For each of 10 point defects in crystals that contain silicon, the change in volume per atom and distance to the site's neighbours were calculated with PBEsol, using GPAW, and are entered in the table.

| crystal | crystal structure | defect | change in volume (%) | mean distance to neighbours (Å) |
|---|---|---|---|---|
| Y5Si3 | P6_3/mcm | Ge-doped, cell of 32 atoms | 0.17 | 3.178 |
| SiGe7 | R3 | 3.57% Sb | 1.70 | 2.657 |
| Si2Ge3 | Cm | Sb-doped, cell of 30 atoms | 1.86 | 2.613 |
| Si5Ge7 | Cm | 10% In | 2.11 | 2.563 |
| Si | R-3 | 12.5% As | 2.52 | 2.456 |
| Si3Ge | Pmm2 | P-doped, +1% biaxial strain in the (100) plane, cell of 32 atoms | -0.62 | 2.353 |
| Si2GeN4 | Pm | Se-doped, cell of 28 atoms | 5.21 | 2.289 |
| Si6GeC5 | R3 | As-doped, cell of 48 atoms | -0.24 | 2.262 |
| MgSiN2 | Pna2_1 | S-doped, cell of 32 atoms | 4.55 | 2.241 |
| Si7C | P-4m2 | B-doped, cell of 32 atoms | -3.33 | 2.009 |

Between the change in volume per atom and the distance to the site's neighbours there is no clear connection in this set. Range of change in volume per atom: from -3.33 % for B-doped Si7C up to 5.21 % for Se-doped Si2GeN4.